## Calculated minimum optical phonon frequency and maximum zone-centre phonon frequency without LO shift for crystals of three elements

I ran MACE-MPA-0 calculations in MACE 0.3.16 for 6 crystals of three elements and collected their minimum optical phonon frequency and maximum zone-centre phonon frequency without LO shift in the table below. The mean atomic mass in the table is not a calculated result. It follows directly from the chemical formula.

| crystal | structure | min. optical phonon at Γ (cm⁻¹) | max. phonon at Γ, no LO shift (cm⁻¹) | mean atomic mass (u) |
|---|---|---|---|---|
| ScB3O6 | C2 | 131 | 1413 | 17 |
| Si3TeO8 | C2 | -43 | 1138 | 28 |
| HfNbC2 | P4/mmm | 158 | 589 | 74 |
| Mg3CuO4 | C2/m | 135 | 511 | 25 |
| Zn3Ni2Cu | P4/mmm | 97 | 225 | 63 |
| CrPtSe2 | P-3m1 | -36 | 176 | 101 |

Comparing maximum zone-centre phonon frequency without LO shift with minimum optical phonon frequency across these crystals gives no recognisable trend.

Negative entries in the phonon table are imaginary frequencies, not real negative ones. I read each of them as a sign that the structure is unstable in this form.